For 6 crystals of two elements, the minimum direct gaps were computed with VASP 6.6.1 using G0W0@PBE. The values are collected in the table below. Before these calculations, all structures were relaxed with PBEsol. The mean atomic mass is not a calculated result. It follows directly from the chemical formula.

```
crystal     structure  mean atomic mass (u)  minimum direct gap (eV)
SiGe7           P-43m                  67.1                    0.942
Si3Ge          Pmn2_1                  39.2                    1.092
Li2Te    antifluorite                  47.2                    4.615
SrO         rock salt                  51.8                    5.046
KO           P6_3/mmc                  27.5                    5.102
BeO          P4_2/mnm                  12.5                    9.999
```

The largest minimum direct gap in the table, 9.999 eV, belongs to BeO, whereas SiGe7 has the smallest, 0.942 eV. The table shows a general tendency for the mean atomic mass to decrease with increasing minimum direct gap, even if individual crystals depart from it. Counter to this trend, the minimum direct gap of SrO (5.046 eV) is larger than that of Si3Ge (1.092 eV), and yet the mean atomic mass of SrO (51.8 u) is higher than that of Si3Ge (39.2 u). A mean minimum direct gap of 6.716 eV holds for the 3 crystals that contain oxygen, and one of 2.216 eV for all other entries. Between SrO and KO, the minimum direct gap hardly differs (5.046 eV compared with 5.102 eV), while the mean atomic mass differs markedly (51.8 u compared with 27.5 u).